Table of crystals of space group P-3m1 that contain germanium with shear modulus, elastic constant C13 and lattice parameter a

Below are 8 crystals of space group P-3m1 that contain germanium. Their shear modulus, elastic constant C13 and lattice parameter a were calculated with PET-OMat-S. The program was UPET. Unlike the other values, the mean atomic mass is fixed by the formula.

| crystal | shear modulus (GPa) | mean atomic mass (u) | C13 (GPa) | a (Å) |
|---|---|---|---|---|
| GeSn2Te2Se | 23.6 | 107.4 | 34.61 | 4.352 |
| Ge2SnTe2Se | 26.4 | 99.7 | 36.12 | 4.246 |
| ZnNiGe2 | 31.5 | 67.3 | 49.38 | 3.911 |
| Al2PdGe2 | 6.3 | 61.1 | 68.29 | 4.155 |
| Ni2RuGe6 | 26.5 | 72.7 | 89.22 | 4.100 |
| TlIr2Ge2 | 20.2 | 146.8 | 104.05 | 4.698 |
| MnCo2RuGe2 | 73.8 | 69.9 | 125.92 | 4.078 |
| NiRh2Ge3 | 5.8 | 80.4 | 137.71 | 4.202 |

Sort the crystals by shear modulus. The elastic constant C13 then follows no clear trend. NiRh2Ge3 has the highest elastic constant C13, with 137.71 GPa. GeSn2Te2Se has the lowest, with 34.61 GPa.